For 9 films that contain silicon, the table reports the work function and surface energy. All entries come from PBEsol calculations that we run in GPAW.

```
crystal           crystal structure    film  work function (eV)  surface energy (J/m²)
NiRuSi2(100)                   P2_1   9.1 Å               4.552                  2.780
Zr2Si(100)                   I4/mcm   6.6 Å               2.832                  2.649
VSi2(0001)                   P6_422  10.6 Å               4.213                  2.400
TiMoSi2(010)                  P-6m2   5.8 Å               3.781                  2.242
TiSi(110)                 rock salt  10.7 Å               4.479                  2.177
Ta2NbSi2Ge4(001)               C222   6.7 Å               4.284                  2.086
NiPdSi(10-10)                 P-62m  21.1 Å               4.829                  2.054
Pt2SiGe(010)                 Pmc2_1  18.1 Å               4.687                  1.956
TaSi2C3(11-20)                 P3m1   4.2 Å               4.568                  1.394
```

A larger work function mostly goes with a lower surface energy in this set. The trend does not hold for NiRuSi2(100) and TiMoSi2(010). Although the work function of NiRuSi2(100) is larger (4.552 eV against 3.781 eV), its surface energy is higher (2.780 J/m² against 2.242 J/m²). NiRuSi2(100) and TaSi2C3(11-20) show that a similar work function (4.552 eV, 4.568 eV) does not imply a similar surface energy (2.780 J/m², 1.394 J/m²).